## Mean nearest-neighbour distance and surface energy of films with (010) faces that contain oxygen

Here we look at 11 films with (010) faces that contain oxygen. For each one, MACE-MPA-0 calculations in MACE gave the mean nearest-neighbour distance and surface energy shown in the table.

| crystal | crystal structure | film | mean nearest-neighbour distance (Å) | surface energy (J/m²) |
|---|---|---|---|---|
| KCO2(010) | Pbam | 16.6 Å | 1.63 | 1.13 |
| ZnBe3O4(010) | Amm2 | 17.0 Å | 1.67 | 1.18 |
| TiO2(010) | Pbca | 13.9 Å | 1.87 | 0.76 |
| TaNb3O8(010) | Cmmm | 7.0 Å | 1.94 | 0.82 |
| HfGeO4(010) | Cmmm | 9.9 Å | 1.95 | 1.10 |
| TiNbO4(010) | Cmmm | 10.2 Å | 1.96 | 0.54 |
| PtOsO4(010) | Cmmm | 9.7 Å | 1.98 | 0.75 |
| Mg3Zn2O5(010) | Immm | 6.4 Å | 2.13 | 0.75 |
| Ba3IrO6(010) | C2/m | 6.0 Å | 2.14 | 0.50 |
| Ba2LaTaO6(010) | C2/m | 6.1 Å | 2.15 | 0.97 |
| Cs3ClO(010) | Pnma | 9.0 Å | 2.80 | 0.13 |

Start with the extremes: the mean nearest-neighbour distance is largest for Cs3ClO(010), at 2.80 Å, and smallest for KCO2(010), at 1.63 Å. Compare the mean nearest-neighbour distance and surface energy columns: a larger mean nearest-neighbour distance tends to go with a lower surface energy. TiNbO4(010) and Ba2LaTaO6(010) break the rule: Ba2LaTaO6(010) has a larger mean nearest-neighbour distance (2.15 Å against 1.96 Å) and still a higher surface energy (0.97 J/m² against 0.54 J/m²). HfGeO4(010) and TiNbO4(010) have nearly the same mean nearest-neighbour distance (1.95 Å and 1.96 Å), but their surface energy differs clearly: 1.10 J/m² against 0.54 J/m².